## Calculated formation energy, volume per atom and density of crystals of space group P3m1 that contain nitrogen

We calculated the formation energy, volume per atom and density of 9 crystals of space group P3m1 that contain nitrogen with PET-MAD-S 1.6, using UPET 0.3.1, and collected the results in this table.

```
crystal,formation energy (eV/atom),volume per atom (Å³),density (g/cm³)
Zr3WMo2N6,-0.9333,11.23,9.041
CuBiNF,-0.2462,16.97,7.475
Ga3In3As2N4,-0.0662,16.89,6.223
Al2Ga4In6As9N3,-0.2028,22.29,5.396
AlGa3As2N2,-0.3109,16.59,5.180
ScGa2BN4,-0.7642,10.87,4.799
Al4GaInN6,-1.1678,11.40,4.572
ScAl2InN4,-1.2239,12.65,4.426
Al5Ga3N8,-1.2796,10.78,4.390
```

The largest volume per atom in the table belongs to Al2Ga4In6As9N3, at 22.29 Å³, and the smallest volume per atom belongs to Al5Ga3N8, at 10.78 Å³. On the whole, a higher formation energy goes along with a larger volume per atom in this table. Compare ScGa2BN4 with ScAl2InN4. Although the formation energy of ScGa2BN4 is higher (−0.7642 eV/atom against −1.2239 eV/atom), its volume per atom is smaller, at 10.87 Å³ against 12.65 Å³. The 3 crystals that contain arsenic have a mean volume per atom of 18.59 Å³, the others one of 12.32 Å³.